Point defects in crystals that contain germanium: calculated maximum shift of a host atom and defect formation energy

Using UPET with PET-OMat-S, I obtained maximum shift of a host atom and defect formation energy for 10 point defects in crystals that contain germanium. These are listed in the table.

```
crystal     crystal structure                                                                                        defect  max. shift of a host atom (Å)  defect formation energy (eV)
Ge                       Ia-3                                                                  Ge vacancy, cell of 31 atoms                           1.20                         1.321
Si3Ge3N8                   Pm                                                     N vacancy (site 3 of 8), cell of 27 atoms                           0.15                         3.107
SiGe                     P3m1                                                             Cu interstitial, cell of 33 atoms                           0.11                         1.525
Zn2GeO4                 I-42d                                                                  Zn vacancy, cell of 27 atoms                           0.16                         6.154
GeBiTe2                  R-3m                                                           Te-on-Ge antisite, cell of 28 atoms                           0.19                         0.447
Ti2SiGe                  Pmmm           Ti vacancy (site 1 of 2), −1.2% biaxial strain in the (100) plane, cell of 31 atoms                           0.12                         1.516
Ge2SiN4                    Pm                                             Ge-on-Si antisite (site 2 of 2), cell of 28 atoms                           0.09                         2.286
CdCu2GeSe4              I-42m                                                                  Cd vacancy, cell of 31 atoms                           0.22                         1.481
SiGe5                      Cm  Si-on-Ge antisite (site 3 of 5), +1.5% biaxial strain in the (11-20) plane, cell of 24 atoms                           0.05                        −0.004
Si2GeSn                  P3m1                                          Si vacancy (next to 1 Si and 3 Sn), cell of 35 atoms                           0.39                         1.507
```

Of all the crystals, the Ge vacancy in Ge has the largest maximum shift of a host atom, at 1.20 Å, and the Si-on-Ge antisite in SiGe5 has the smallest, at 0.05 Å. In this table, knowing the defect formation energy of a crystal tells me little about its maximum shift of a host atom. The 6 crystals that contain silicon have a mean maximum shift of a host atom of 0.15 Å. The others have a mean of 0.44 Å.